The density, volume per atom and band gap shown in the table for 9 crystals of space group P4mm that contain oxygen are not measured but computed, using r2SCAN as implemented in VASP.

\begin{tabular}{lrrr}
\hline
crystal & density (g/cm³) & volume per atom (Å³) & band gap (eV) \\
\hline
KSnO3 & 4.14 & 16.52 & 0.00 \\
Cr3MoO12 & 3.35 & 13.77 & 0.00 \\
BaSrPb2O6 & 7.83 & 15.59 & 0.00 \\
Ti2SiPbO6 & 5.24 & 13.54 & 0.29 \\
Mg2ZnCdO4 & 5.69 & 10.59 & 1.18 \\
MgCdPb2O4 & 7.71 & 16.55 & 1.40 \\
CsNbO3 & 5.03 & 18.07 & 2.04 \\
CaSnO3 & 5.21 & 13.18 & 2.32 \\
MgHfO3 & 6.16 & 13.53 & 2.62 \\
\hline
\end{tabular}

A mean band gap of 1.73 eV is found for the 3 crystals that contain magnesium, against 0.78 eV for all the rest. In this table, the band gap and the volume per atom show no clear relation to each other.